Below you find the band gaps of 14 crystals that contain bromine. None of these values were measured. They were calculated with PBE0 in the unnamed plane-wave code. The mean atomic mass is not a calculated result. It follows directly from the chemical formula.

| crystal | structure | mean atomic mass (u) | band gap (eV) |
|---|---|---|---|
| CrBr2 | C2/m | 70.60 | 3.84 |
| BiTeBr | P3m1 | 138.83 | 2.43 |
| MgBr2 | CdI2 type | 61.37 | 6.18 |
| KBr | rock salt | 59.50 | 6.25 |
| HgBr | I4/mmm | 140.25 | 3.44 |
| CsPbBr3 | cubic perovskite | 115.96 | 2.89 |
| CsHgBr3 | cubic perovskite | 114.64 | 0.00 |
| NaBr | rock salt | 51.45 | 6.06 |
| LaBr3 | P6_3/m | 94.66 | 5.38 |
| NH4Br | P-43m | 16.32 | 6.15 |
| RbBr | rock salt | 82.69 | 6.16 |
| LiBr | rock salt | 43.42 | 6.90 |
| BaBrF | P4/nmm | 78.74 | 6.78 |
| CsSnBr3 | cubic perovskite | 98.27 | 1.53 |

The band gap is largest for LiBr. Its value is 6.90 eV. The band gap is smallest for CsHgBr3. Its value is 0.00 eV. The band gap and the mean atomic mass tend to move in opposite directions. Where the band gap is larger, the mean atomic mass is usually lower. A few crystals may not follow this. Here is one exception. The band gap of BaBrF is 6.78 eV, and that of NaBr is 6.06 eV. So BaBrF has the larger band gap. But the mean atomic mass of BaBrF is higher: 78.74 u, compared with 51.45 u for NaBr. Compare NH4Br and RbBr. Their band gap is almost the same, 6.15 eV and 6.16 eV. Their mean atomic mass is clearly different, 16.32 u and 82.69 u. Now split the table into two groups. 3 crystals contain caesium. Their mean band gap is 1.47 eV. The remaining crystals have a mean band gap of 5.42 eV.